The minimum optical phonon frequency, density and longitudinal speed of sound of 11 crystals of space group C2 are given in the table below. None of these values is measured: each was calculated with PET-OMat-S in UPET.

```
crystal      min. optical phonon at Γ (cm⁻¹)  density (g/cm³)  longitudinal speed of sound (km/s)
Cd4Sb6ICl                               24.4             5.37                               2.586
Mg3Zn3Ga4N8                             44.1             4.98                               5.454
HfV2O6                                  54.4             3.43                               2.411
Co4Ag                                   63.1             9.16                               4.755
Cu2B2SeS3                               77.2             4.51                               6.380
HfTi3Si4Ge4                             80.1             6.39                               6.082
Ta3Si2Ge4                               89.5            10.35                               5.356
ZrWSi2Ge2                              102.4             8.30                               5.870
W2MoSi4Ge2                             125.5             9.38                               6.054
Sc3Al2InN6                             153.1             4.98                               8.627
Ta2Nb3N5                               187.0            10.68                               7.646
```

Of the crystals in the table, Sc3Al2InN6 has the highest longitudinal speed of sound (8.627 km/s) and HfV2O6 has the lowest longitudinal speed of sound (2.411 km/s). Crystals whose minimum optical phonon frequency is higher mostly turn out to have a higher longitudinal speed of sound as well. One exception concerns ZrWSi2Ge2 and Cu2B2SeS3. The minimum optical phonon frequency is higher for ZrWSi2Ge2 (102.4 cm⁻¹) than for Cu2B2SeS3 (77.2 cm⁻¹), while the longitudinal speed of sound of ZrWSi2Ge2, at 5.870 km/s, is lower than that of Cu2B2SeS3, at 6.380 km/s. The mean longitudinal speed of sound is 7.242 km/s for the 3 crystals that contain nitrogen and 4.937 km/s for all the others.